For 10 films that contain tin, the density of states near the Fermi level and work function were calculated with r2SCAN in VASP. The values are given below. The crystal structures had been relaxed beforehand with PBE.

| crystal | crystal structure | film | DOS within 0.2 eV of the Fermi level (states/eV per atom) | work function (eV) |
|---|---|---|---|---|
| Al2Ag2Sn(001) | – | 10 Å, Sn at the surface | 0.299 | 4.275 |
| Cu3Sn(100) | Pmmn | 6.5 Å | 0.369 | 4.621 |
| AuSn4(001) | Ccce | 9.8 Å | 0.428 | 4.454 |
| SnBi(100) | I-4m2 | 9.3 Å | 0.457 | 4.231 |
| Ta3Si3GeSn2(001) | – | 13 Å, Sn at the surface | 0.579 | 4.284 |
| ZrSn2(010) | Fddd | 4.8 Å | 0.640 | 4.561 |
| CoNiCuSn(010) | P2_1/m | 4.3 Å | 0.694 | 4.579 |
| La2CeSn9(111) | – | 8 Å, La at the surface | 0.732 | 3.861 |
| NaSn2As2(11-20) | R-3m | 6.1 Å | 0.826 | 4.536 |
| YAuSn(10-10) | P6_3mc | 4.1 Å | 0.881 | 4.406 |

The density of states near the Fermi level ranges from 0.299 states/eV per atom for Al2Ag2Sn(001) to 0.881 states/eV per atom for YAuSn(10-10). The density of states near the Fermi level does not follow the work function in any clear way here. The work function of Al2Ag2Sn(001) (4.275 eV) is close to that of Ta3Si3GeSn2(001) (4.284 eV). Their densities of states near the Fermi level, 0.299 states/eV per atom and 0.579 states/eV per atom, differ clearly.